I run HSE06 calculations in the unnamed plane-wave code for 10 crystals that contain silver, and the table shows the resulting band gaps. For the structures, I rely on relaxations done with PBE before the present calculations. No calculation goes into the mean atomic mass. The formula fixes it.

| crystal | structure | band gap (eV) | mean atomic mass (u) |
|---|---|---|---|
| Li4CuAgP2 | R3m | 1.464 | 33 |
| Na12In2CuAgO8 | Amm2 | 0.000 | 34 |
| Na12CuAgAu2O8 | Amm2 | 2.951 | 40 |
| Li2Ag2SO | Immm | 2.164 | 46 |
| V2Ag4O7 | P-3m1 | 2.073 | 50 |
| Ag2SnF6 | P-31m | 3.201 | 50 |
| KAgO | R3m | 0.000 | 54 |
| Cu3AgO2 | R-3m | 1.810 | 55 |
| LiAg3O2 | R-3m | 1.891 | 60 |
| Nb2Ag2Se3O3 | R3 | 0.000 | 69 |

Between the band gap and the mean atomic mass, this table shows no clear relation.